Bulk modulus and elastic constant C11 for a set of crystals of space group P6_3/mmc

The table lists bulk modulus and elastic constant C11 for 8 crystals of space group P6_3/mmc, calculated with PBEsol in VASP 6.6.1.

| crystal | bulk modulus (GPa) | C11 (GPa) |
|---|---|---|
| TiC | 207.0 | 267.45 |
| ScAlO3 | 206.5 | 328.20 |
| Li2CuP | 65.9 | 182.48 |
| Li2CuAs | 57.6 | 159.10 |
| LiTaTe2 | 57.0 | 119.52 |
| Li2CuSb | 47.2 | 130.18 |
| Mg | 37.4 | 62.86 |
| HgP2 | 30.8 | 114.74 |

- The highest bulk modulus belongs to TiC, at 207.0 GPa, and the lowest bulk modulus to HgP2, at 30.8 GPa.
- On the whole, the elastic constant C11 is higher for crystals whose bulk modulus is higher.
- Not every pair fits. Although the bulk modulus of TiC is higher than that of ScAlO3 (207.0 GPa, 206.5 GPa), its elastic constant C11, 267.45 GPa, is lower than the 328.20 GPa of ScAlO3.
- The series Li2CuP 65.9 GPa, Li2CuAs 57.6 GPa, Li2CuSb 47.2 GPa shows the bulk modulus decreasing steadily as the changing element moves down its group.